**Volume per atom and density of crystals of space group P-3m1 that contain sulfur**

We ran PBEsol calculations in VASP 6.6.1 on 6 crystals of space group P-3m1 that contain sulfur, and the table shows the resulting volume per atom and density. The mean atomic mass is not a result of the calculations but follows directly from the chemical formula.

```json
[
  {"crystal": "WSeS", "volume per atom (Å³)": 19.4, "density (g/cm³)": 8.44, "mean atomic mass (u)": 98.29},
  {"crystal": "PtS2", "volume per atom (Å³)": 17.7, "density (g/cm³)": 8.09, "mean atomic mass (u)": 86.40},
  {"crystal": "TiAg2S3", "volume per atom (Å³)": 17.5, "density (g/cm³)": 5.70, "mean atomic mass (u)": 59.96},
  {"crystal": "MoS2", "volume per atom (Å³)": 17.4, "density (g/cm³)": 5.08, "mean atomic mass (u)": 53.36},
  {"crystal": "CaCu2S2", "volume per atom (Å³)": 16.6, "density (g/cm³)": 4.63, "mean atomic mass (u)": 46.26},
  {"crystal": "Mg2BeS3", "volume per atom (Å³)": 15.6, "density (g/cm³)": 2.74, "mean atomic mass (u)": 25.63}
]
```

The order by volume per atom and the order by mean atomic mass are identical for every crystal in the table. The volume per atom ranges from 15.6 Å³ for Mg2BeS3 up to 19.4 Å³ for WSeS.